The table below lists the elastic constant C12 and maximum zone-centre phonon frequency without LO shift of 17 crystals that contain cadmium, all of which I calculated with PBEsol in the unnamed plane-wave code.

| crystal | structure | C12 (GPa) | max. phonon at Γ, no LO shift (cm⁻¹) |
|---|---|---|---|
| VCdO3 | P4mm | 99.2 | 745.6 |
| ZrCdO3 | cubic perovskite | 89.6 | 618.3 |
| TiCdCu2S4 | I-42m | 76.6 | 412.9 |
| CdAg2SiS4 | I-42m | 61.9 | 497.2 |
| MgCdGe2P4 | I-4 | 54.4 | 379.5 |
| GdCd | CsCl type | 51.2 | 112.2 |
| CaCdSn2P4 | I-4 | 50.2 | 342.2 |
| InCd2N | R-3m | 47.5 | 351.3 |
| LaCdGe | P6_3mc | 47.0 | 213.9 |
| CdAu2GeTe4 | I-42m | 46.7 | 205.0 |
| Cd5TeSeS3 | R3m | 45.6 | 285.5 |
| Zn5Cd2Se7 | R3m | 45.4 | 237.7 |
| SrCdSi | P-6m2 | 39.2 | 279.0 |
| CsCd4P3 | R-3m | 37.6 | 271.2 |
| CdTe | wurtzite | 34.1 | 143.6 |
| ZnCdSe2 | P-4m2 | 31.9 | 201.9 |
| Na6CdI8 | Fm-3m | 6.7 | 175.6 |

Of the crystals listed, VCdO3 has the highest maximum zone-centre phonon frequency without LO shift, 745.6 cm⁻¹, and GdCd the lowest, 112.2 cm⁻¹. Where one crystal has a higher maximum zone-centre phonon frequency without LO shift than another, its elastic constant C12 is usually higher too. Compare SrCdSi and GdCd. Although the maximum zone-centre phonon frequency without LO shift of SrCdSi (279.0 cm⁻¹) is higher than that of GdCd (112.2 cm⁻¹), the elastic constant C12 of SrCdSi (39.2 GPa) is lower than that of GdCd (51.2 GPa).